Films that contain oxygen: work function and density of states near the Fermi level

Calculated values of work function and density of states near the Fermi level are tabulated for 13 films that contain oxygen. The method is PBEsol+U and the program VASP. The crystal structures had previously been relaxed with PBEsol.

```
crystal            crystal structure                     film  work function (eV)  DOS within 0.2 eV of the Fermi level (states/eV per atom)
WMoO4(010)                      Cmmm                   14.0 Å               5.230                                                      0.355
Ti3Nb3S2O10(100)                   –   10 Å, S at the surface               5.292                                                      0.344
NbVO4(010)                      Pmma                    7.8 Å               4.276                                                      0.325
TiNbO4(100)                        –   10 Å, O at the surface               4.806                                                      0.314
TiIr2WO8(001)                   Immm                    9.8 Å               5.215                                                      0.319
TiO(11-20)                   WC type                    4.2 Å               3.569                                                      1.084
TiRuO4(100)                     Cmmm                    6.5 Å               5.758                                                      0.691
Ti2CO(11-20)                    R-3m                    9.0 Å               3.270                                                      0.345
VO2(100)                           –    9 Å, O at the surface               5.900                                                      0.247
Sr2CrO4(001)                  I4/mmm                   18.8 Å               3.378                                                      0.441
V2O3(0001)                      R-3c                    4.7 Å               2.906                                                      0.514
Ti3Nb3Se2O10(100)                  –  10 Å, Se at the surface               5.099                                                      0.323
TiIrO4(100)                     Cmmm                   12.8 Å               5.910                                                      0.476
```

In this table the work function and the density of states near the Fermi level show no clear relation. The largest work function belongs to TiIrO4(100) (5.910 eV) and the smallest to V2O3(0001) (2.906 eV).